Calculated longitudinal speed of sound and isotopically pure lattice thermal conductivity at 300 K of crystals that contain aluminium

The table below lists the longitudinal speed of sound and isotopically pure lattice thermal conductivity at 300 K of 6 crystals that contain aluminium. All values were calculated with PBEsol in GPAW.

```
crystal   structure  longitudinal speed of sound (km/s)  lattice thermal conductivity at 300 K, single isotopes (W/(m K))
AlGa2Sb3      I-4m2                                 4.3                                                                30
Al3BP4        P-43m                                 8.4                                                                65
AlCuO2         R-3m                                 7.6                                                                61
Al2SbP        P-4m2                                 5.7                                                                34
Al3InAs4      P-43m                                 5.2                                                                24
AlGa2As3      I-4m2                                 5.2                                                                30
```

Among the crystals in the table, Al3BP4 has the highest longitudinal speed of sound (8.4 km/s) and AlGa2Sb3 has the lowest longitudinal speed of sound (4.3 km/s). In most cases, a higher longitudinal speed of sound goes together with a higher isotopically pure lattice thermal conductivity at 300 K. The trend does not hold for Al3InAs4 and AlGa2Sb3. Although Al3InAs4 has the higher longitudinal speed of sound of the two (5.2 km/s against 4.3 km/s), its isotopically pure lattice thermal conductivity at 300 K is lower than that of AlGa2Sb3 (24 W/(m K) against 30 W/(m K)).